Calculated minimum direct gaps of crystals of four elements

The table below lists the minimum direct gaps of 9 crystals of four elements, calculated with PBE in FLEUR MaX-R8.1. All calculations use structures relaxed beforehand with LDA. The mean atomic mass is not a result of the calculations but follows directly from the formula.

| crystal | structure | minimum direct gap (eV) | mean atomic mass (u) |
|---|---|---|---|
| Ge3TeSeS | P3m1 | 0.309 | 76.09 |
| HfTiPb2O6 | P4/mmm | 1.649 | 73.68 |
| Ba2ZrPbO6 | P4/mmm | 2.039 | 66.91 |
| ZrHf2TiO8 | P-4m2 | 2.538 | 52.01 |
| BaCaZr2O6 | Pm | 3.506 | 45.59 |
| Ba4ZrSnO8 | C2/m | 3.781 | 63.37 |
| Ca2TaAlO6 | I4/m | 4.230 | 38.41 |
| La2YAlO6 | R-3 | 4.341 | 48.97 |
| Sr2HfSnO6 | I4/m | 4.575 | 56.84 |

- There is a tendency for the minimum direct gap to be smaller where the mean atomic mass is higher.
- One case against the tendency: Sr2HfSnO6, with a higher mean atomic mass than BaCaZr2O6 (56.84 u against 45.59 u), has a minimum direct gap of 4.575 eV, which is larger than the 3.506 eV of BaCaZr2O6.
- The minimum direct gap ranges from 0.309 eV for Ge3TeSeS to 4.575 eV for Sr2HfSnO6.